**Table of films that contain rhodium with their work function and density of states near the Fermi level**

This covers 6 films that contain rhodium. The work function and density of states near the Fermi level in the table were all obtained from revPBE calculations in SIESTA. Before these calculations, the structures had been relaxed with PBEsol, which is another method.

| crystal | crystal structure | film | work function (eV) | DOS within 0.2 eV of the Fermi level (states/eV per atom) |
|---|---|---|---|---|
| Al4CuRh(100) | I422 | 9.0 Å | 4.07 | 0.38 |
| RhPbBi(010) | Ima2 | 6.7 Å | 3.50 | 0.42 |
| Rh3Si2(0001) | P-3m1 | 5.0 Å | 4.18 | 0.55 |
| TiAlCoRh(110) | P4mm | 4.2 Å | 4.15 | 0.72 |
| RhTe2(100) | Pnnm | 5.4 Å | 4.44 | 0.78 |
| Rh2Sn(010) | Pnma | 8.4 Å | 4.23 | 0.88 |

Crystals with a larger work function mostly have a higher density of states near the Fermi level as well, though not in every case. A case that breaks the pattern is Al4CuRh(100). Its work function is larger than that of RhPbBi(010) (4.07 eV vs. 3.50 eV), and still its density of states near the Fermi level is lower, 0.38 states/eV per atom against 0.42 states/eV per atom for RhPbBi(010).